In this section we compare 6 crystals of space group I-4m2 that contain phosphorus. With PBE+D3(BJ) in GPAW, we calculate their lattice parameter c and mean nearest-neighbour distance, which the table lists.

| crystal | c (Å) | mean nearest-neighbour distance (Å) |
|---|---|---|
| Al3As2P | 16.787 | 2.4149 |
| Ga3BiP2 | 17.329 | 2.4609 |
| Al2GaAs2P | 16.766 | 2.4171 |
| Ga3As2P | 16.856 | 2.4284 |
| In3SbP2 | 18.268 | 2.6113 |
| In3As2P | 18.058 | 2.6015 |

As a rule, the table shows a larger mean nearest-neighbour distance for crystals whose lattice parameter c is larger. Al3As2P does not follow this trend. Its lattice parameter c is larger than that of Al2GaAs2P (16.787 Å against 16.766 Å), but its mean nearest-neighbour distance is smaller (2.4149 Å against 2.4171 Å). The mean nearest-neighbour distance climbs steadily through the series Al3As2P 2.4149 Å, Ga3As2P 2.4284 Å, In3As2P 2.6015 Å, in which one element moves down its group.